The following table gives the mean nearest-neighbour distance and density of 9 crystals that contain palladium, as calculated with WC in GPAW.

| crystal | structure | mean nearest-neighbour distance (Å) | density (g/cm³) |
|---|---|---|---|
| AuPd | P4/mmm | 2.8251 | 15.7 |
| Ag3Pd | P-6m2 | 2.8187 | 11.0 |
| InAu2Pd | P3m1 | 2.7757 | 14.4 |
| K2PdBr4 | P4/mmm | 2.7120 | 3.6 |
| LaPd2Ge2 | I4/mmm | 2.6764 | 8.6 |
| ScPdP | half-Heusler | 2.5709 | 5.8 |
| Ni3Pd3Si2Ge | P-6 | 2.3734 | 9.1 |
| BaNaPdH3 | P6_3/mmc | 2.0295 | 4.7 |
| BaLiPdH3 | P6_3/mmc | 2.0120 | 4.9 |

Crystals with a higher density generally also had a larger mean nearest-neighbour distance. A comparison of Ni3Pd3Si2Ge and K2PdBr4 gave a contrary result: Ni3Pd3Si2Ge had a higher density (9.1 g/cm³, against 3.6 g/cm³ for K2PdBr4), but its mean nearest-neighbour distance was smaller (2.3734 Å, against 2.7120 Å). The density was highest for AuPd, at 15.7 g/cm³, and lowest for K2PdBr4, at 3.6 g/cm³.